This table holds calculated gap between filled and empty levels, outward shift of the neighbours and maximum shift of a host atom for 12 point defects in crystals that contain oxygen. The method was PBE, and the program VASP.

```
crystal     crystal structure                                                                      defect  gap between filled and empty levels (eV)  mean outward shift of neighbours (Å)  max. shift of a host atom (Å)
ZnBe3O4                  Amm2                                         Be-on-Zn antisite, cell of 32 atoms                                     3.932                                 -0.23                           0.25
ScTaPb2O6                Amm2                                         Ta-on-Pb antisite, cell of 30 atoms                                     0.000                                 -0.20                           0.77
Mg2ZnCdO4                P3m1                           Zn-on-Cd antisite (site 2 of 2), cell of 48 atoms                                     0.789                                 -0.19                           0.22
AlGa2InO6                  R3                                         Al-on-In antisite, cell of 40 atoms                                     2.430                                 -0.18                           0.25
Y2TaNbO8                   P2                                   O vacancy (site 2 of 4), cell of 23 atoms                                     0.711                                 -0.15                           0.23
ScAlIn2O6                  Cm                           Al-on-In antisite (6-fold site), cell of 30 atoms                                     1.951                                 -0.11                           0.40
TiSiO4                   Cmmm  Si-on-Ti antisite, −2% biaxial strain in the (001) plane, cell of 24 atoms                                     1.280                                 -0.11                           0.14
Mg2Zn2CdO5                R3m                         O vacancy (next to 1 Mg and 3 Zn), cell of 29 atoms                                     0.000                                 -0.08                           0.12
Mg2ZnO3                 P-3m1                                         Mg-on-Zn antisite, cell of 24 atoms                                     3.101                                 -0.03                           0.03
ZrHfO4                 I4_1/a                                         Zr-on-Hf antisite, cell of 24 atoms                                     4.207                                  0.01                           0.02
Mg3Zn5O8                 Imm2                           Zn-on-Mg antisite (site 2 of 3), cell of 32 atoms                                     1.457                                  0.02                           0.03
SnSiO4                P-42_1m                                         Sn-on-Si antisite, cell of 24 atoms                                     1.998                                  0.18                           0.23
```

Among these crystals the outward shift of the neighbours is largest for the Sn-on-Si antisite in SnSiO4 (0.18 Å) and smallest for the Be-on-Zn antisite in ZnBe3O4 (-0.23 Å). The data indicate that a smaller outward shift of the neighbours is usually found alongside a larger maximum shift of a host atom. An exception is found in the Al-on-In antisite in ScAlIn2O6 and the Zn-on-Cd antisite in Mg2ZnCdO4: the maximum shift of a host atom of the Al-on-In antisite in ScAlIn2O6 is larger (0.40 Å against 0.22 Å), but its outward shift of the neighbours of -0.11 Å is larger than the -0.19 Å of the Zn-on-Cd antisite in Mg2ZnCdO4.